# Density of states near the Fermi level and defect formation energy across point defects in crystals that contain tellurium

The table lists the density of states near the Fermi level and defect formation energy of 10 point defects in crystals that contain tellurium, calculated with PBEsol in VASP.

```
crystal	crystal structure	defect	DOS within 0.4 eV of the Fermi level (states/eV per atom)	defect formation energy (eV)
CdPbTe2	R-3m	Pb-on-Te antisite, cell of 28 atoms	0.27	1.558
In2TeSe	R-3m	In vacancy, cell of 27 atoms	0.40	0.138
GeSb2Te4	R-3m	Ge-on-Sb antisite, cell of 28 atoms	0.44	-0.012
ZrTaTe2Se2	P2/m	Te-on-Ta antisite, cell of 24 atoms	0.45	2.561
Cr5Te8	C2/m	Cr interstitial, cell of 27 atoms	0.46	0.936
TiBeTeC	R3m	C vacancy, cell of 27 atoms	0.49	-2.080
CaMn2Te3	P-3m1	Ca vacancy, cell of 23 atoms	0.49	2.576
PdTe	NiAs type	Pd vacancy, cell of 31 atoms	0.51	-0.215
Mn2ZnTe3	P-3m1	Mn-on-Te antisite (next to 3 Mn and 3 Zn), cell of 24 atoms	0.63	1.901
La8Te	P-62m	La vacancy (13-fold site), cell of 26 atoms	1.41	1.163
```

Of all entries, the Ca vacancy in CaMn2Te3 has the highest defect formation energy (2.576 eV) and the C vacancy in TiBeTeC the lowest defect formation energy (−2.080 eV). No clear trend connects defect formation energy with density of states near the Fermi level in this table.